All values in this table were calculated with PET-OMat-S, using UPET 0.3.1. It covers the maximum shift of a host atom, defect formation energy and outward shift of the neighbours of 14 point defects in crystals that contain carbon.

| crystal | crystal structure | defect | max. shift of a host atom (Å) | defect formation energy (eV) | mean outward shift of neighbours (Å) |
|---|---|---|---|---|---|
| TiTaC2 | P4/mmm | Ta-on-Ti antisite, cell of 32 atoms | 0.02 | 0.583 | 0.01 |
| Ti4In2CN | P-3m1 | In vacancy, cell of 31 atoms | 0.03 | 1.894 | 0.00 |
| Sc4CCl4O | – | Cl vacancy (site 1 of 2), sheet, cell of 19 atoms | 0.03 | 3.877 | 0.03 |
| CrAlMoC | P6_3mc | Cr vacancy, cell of 31 atoms | 0.06 | 1.532 | -0.05 |
| Ta2Nb4C3 | Cm | Nb vacancy (site 1 of 4), cell of 26 atoms | 0.07 | 4.135 | 0.06 |
| Ti5Al2C3 | R-3m | Ti vacancy (site 1 of 3), cell of 39 atoms | 0.08 | 7.136 | 0.08 |
| TiSi5C6 | P3m1 | C vacancy (site 5 of 6), cell of 47 atoms | 0.10 | 3.031 | 0.08 |
| Ti3CN2 | C2/m | Ti vacancy (site 2 of 4), cell of 35 atoms | 0.10 | 4.481 | 0.06 |
| Zr2CS | P6_3/mmc | Zr vacancy, cell of 31 atoms | 0.11 | 4.192 | 0.11 |
| ZrTaC2 | P4/mmm | C vacancy (next to 2 Ta and 4 Zr), cell of 31 atoms | 0.14 | 0.917 | 0.08 |
| TiNbCN | R3m | Nb vacancy, cell of 27 atoms | 0.14 | 3.227 | 0.02 |
| Si3Sn2C5 | R3m | C vacancy (site 4 of 5), cell of 29 atoms | 0.15 | 3.239 | 0.07 |
| Si7SnC8 | Pm | Si vacancy (site 7 of 7), cell of 31 atoms | 0.41 | 6.939 | 0.19 |
| Si3C | P3m1 | C vacancy (site 2 of 2), cell of 31 atoms | 1.35 | 0.523 | -0.27 |

A higher defect formation energy mostly went together with a larger outward shift of the neighbours. The trend did not hold for the Cl vacancy in Sc4CCl4O compared with the C vacancy in ZrTaC2. Although the Cl vacancy in Sc4CCl4O had the higher defect formation energy (3.877 eV versus 0.917 eV), its outward shift of the neighbours (0.03 Å) was smaller than that of the C vacancy in ZrTaC2 (0.08 Å). Another departure from the tendency was recorded for the Nb vacancy in Ta2Nb4C3 against the C vacancy in TiSi5C6. Although the Nb vacancy in Ta2Nb4C3 had the higher defect formation energy of the two (4.135 eV versus 3.031 eV), its outward shift of the neighbours was smaller than that of the C vacancy in TiSi5C6 (0.06 Å versus 0.08 Å). Of all entries, the Ti vacancy in Ti5Al2C3 had the highest defect formation energy (7.136 eV) and the C vacancy in Si3C the lowest (0.523 eV). Defect energies were computed for neutral defects, with atoms exchanged against the pure elements.